# Computed minimum direct gap, electron affinity and surface energy for a set of films with (11-20) faces

For 10 films with (11-20) faces, the minimum direct gap, electron affinity and surface energy were calculated with PBE, using CP2K. The table collects the results.

| crystal | crystal structure | film | minimum direct gap (eV) | electron affinity (eV) | surface energy (J/m²) |
|---|---|---|---|---|---|
| KYS2(11-20) | R-3m | 10.1 Å | 2.018 | 2.4 | 0.7 |
| Al5As4P(11-20) | R3m | 8.0 Å | 1.482 | 4.3 | 0.7 |
| Ga2AsN(11-20) | R3m | 5.4 Å | 0.674 | 4.6 | 0.4 |
| CaCd2As2(11-20) | P-3m1 | 4.5 Å | 1.078 | 3.6 | 0.5 |
| Ca3Se2S(11-20) | P-6m2 | 8.2 Å | 2.318 | 2.5 | 0.7 |
| Cd5Te4Se(11-20) | R3m | 4.6 Å | 1.971 | 3.5 | 0.2 |
| ZnGeN2(11-20) | R3m | 8.1 Å | 0.421 | 5.1 | 1.1 |
| PdTeSe(11-20) | P3m1 | 3.9 Å | 0.809 | 4.1 | 0.4 |
| SnPbTe2(11-20) | R-3m | 4.6 Å | 1.057 | 3.7 | 0.2 |
| NaAgBrCl(11-20) | R3m | 6.2 Å | 2.559 | 3.0 | 0.3 |

Averaged over the 3 crystals that contain tellurium, the surface energy is 0.3 J/m². For the remaining crystals it is 0.6 J/m². For these crystals, the electron affinity and the surface energy appear unrelated.